**A table of band gap and effective hole mass for crystals that contain calcium**

In this example we look at 7 crystals that contain calcium. For each of them the table gives the band gap and effective hole mass, all calculated with LDA using VASP. It is important to know that the atomic positions and cell shapes came from an earlier relaxation with PBE.

```
crystal              band gap (eV)  hole mass (mₑ)
CaTi2SnO6 (P4/mmm)           1.524             0.8
Ba2CaTi3O9 (P4/mmm)          1.651             1.7
Ca2TiSnO6 (Pmm2)             2.533             1.7
CaZr2SnO6 (Pmm2)             2.820             1.4
CaLi2Si2O6 (R-3)             3.046             3.6
Ba3CaBr8 (Pm-3m)             3.564             0.9
CaHfAl2O6 (R32)              3.690             0.9
```

Sorting the table by effective hole mass leaves the values of band gap in no recognisable order, so the two appear unrelated in this set. If we sort the table by band gap, CaHfAl2O6 comes out on top with 3.690 eV, and CaTi2SnO6 sits at the bottom with 1.524 eV.